## Calculated electron affinity, minimum direct gap and ionisation energy of sheets that contain gallium

We calculated the electron affinity, minimum direct gap and ionisation energy of 6 sheets that contain gallium. The method was PBE+D3, and the runs were done in GPAW 26.7.0.

| crystal | form | electron affinity (eV) | minimum direct gap (eV) | ionisation energy (eV) |
|---|---|---|---|---|
| GaTe | parallel, Te over Ga | 3.99 | 1.2 | 4.93 |
| AlGaTe2 | 2 layers | 3.86 | 1.7 | 5.21 |
| Ga2SeS | 2 layers | 3.92 | 1.7 | 5.59 |
| GaSe | single layer | 3.92 | 2.0 | 5.83 |
| GaN | single layer | 3.43 | 2.4 | 5.32 |
| GaS | single layer | 3.84 | 2.6 | 6.28 |

Now compare the electron affinity with the minimum direct gap. Crystals whose electron affinity is larger mostly have a smaller minimum direct gap. This is a tendency, not a strict rule. GaSe and AlGaTe2 break the pattern. The electron affinity of GaSe is larger: 3.92 eV against 3.86 eV. But its minimum direct gap is larger: 2.0 eV against 1.7 eV. In the table, GaS has the largest minimum direct gap. That value is 2.6 eV. At the other end sits GaTe, with 1.2 eV.